Table contents: mean nearest-neighbour distance, minimum optical phonon frequency and maximum zone-centre phonon frequency without LO shift of 12 crystals that contain lutetium, from SevenNet-l3i5 calculations performed with SevenNet.

```
crystal	structure	mean nearest-neighbour distance (Å)	min. optical phonon at Γ (cm⁻¹)	max. phonon at Γ, no LO shift (cm⁻¹)
LuPt4P2	P4_2/mnm	2.39	-55	369.62
LuNbO4	P-4m2	2.09	-189	649.78
LuTaO4	Pmn2_1	1.94	20	938.09
CsLuTi2O6	Amm2	2.00	-42	702.35
LuYAl2O6	R32	1.97	-87	734.82
KLuSn2O6	Amm2	2.14	-40	705.22
LuMg2TaO6	P4/mmm	2.12	-292	820.05
LaLuGa2O6	I-42m	2.06	-193	703.70
LuScF6	P2/m	2.16	-69	481.02
LaLuSO2	P3m1	2.23	42	677.72
LuCrO3	Pnma	2.05	67	670.02
La2LuYO6	Pm	2.28	72	539.39
```

No correlation between maximum zone-centre phonon frequency without LO shift and minimum optical phonon frequency can be identified from these values. Despite similar maximum zone-centre phonon frequency without LO shift (702.35 cm⁻¹ for CsLuTi2O6, 703.70 cm⁻¹ for LaLuGa2O6), the minimum optical phonon frequency differs markedly: -42 cm⁻¹ against -193 cm⁻¹. The highest minimum optical phonon frequency is found for La2LuYO6, the lowest minimum optical phonon frequency for LuMg2TaO6. Negative entries in the phonon table denote imaginary frequencies, which indicate that the structure is not stable in this form. Calculations of this type do not determine synthesisability. Several of the crystals considered may exist only on paper.